For 8 crystals of three elements, the mean nearest-neighbour distance and refractive index given below were calculated at the SOGGA level using VASP.

| crystal | structure | mean nearest-neighbour distance (Å) | long-wavelength refractive index |
|---|---|---|---|
| HfSi3O8 | Immm | 1.8062 | 2.0 |
| YAlO3 | R-3c | 1.9528 | 2.1 |
| HfSiO4 | I4_1md | 1.8057 | 2.1 |
| Hf3SiO8 | Immm | 1.9064 | 2.2 |
| SrTiO3 | R-3 | 1.9991 | 2.2 |
| Mg3BeSe4 | P-43m | 2.3736 | 2.3 |
| NaGaSe2 | I-42d | 2.5205 | 2.4 |
| MgBe3Se4 | P-43m | 2.2859 | 2.4 |

- The table shows a tendency for refractive index and mean nearest-neighbour distance to increase together: where the refractive index is higher, the mean nearest-neighbour distance is mostly larger.
- The tendency does not hold for HfSiO4 and HfSi3O8. Although HfSiO4 has a higher refractive index (2.1, against 2.0 for HfSi3O8), its mean nearest-neighbour distance of 1.8057 Å is smaller than the 1.8062 Å of HfSi3O8.
- A mean refractive index of 2.4 is found for the 3 entries that contain selenium, as against 2.1 for the others.